# Worked example: density and effective electron mass of crystals of space group C2

The table below lists the density and effective electron mass of 8 crystals of space group C2, all calculated with r2SCAN in the unnamed code.

| crystal | density (g/cm³) | electron mass (mₑ) |
|---|---|---|
| Ti2SiGeO8 | 2.2 | 3.901 |
| NaCuH2O2 | 3.0 | 1.053 |
| SiGe2SnO8 | 3.8 | 0.532 |
| Ga3As2PO12 | 4.0 | 0.487 |
| Li2Al2SeS3 | 2.4 | 0.421 |
| YSc3Al2N6 | 4.5 | 0.341 |
| Al2Cu2TeS3 | 4.1 | 0.271 |
| Al2Ag2SeS3 | 4.2 | 0.223 |

As a rule, a larger effective electron mass tends to come with a lower density in this table, though not in every case. A departure from this is found for SiGe2SnO8 and Li2Al2SeS3. Although the effective electron mass of SiGe2SnO8 is larger (0.532 mₑ versus 0.421 mₑ), its density is higher (3.8 g/cm³ versus 2.4 g/cm³). Of all the crystals listed, YSc3Al2N6 has the highest density, 4.5 g/cm³, while Ti2SiGeO8 has the lowest, 2.2 g/cm³.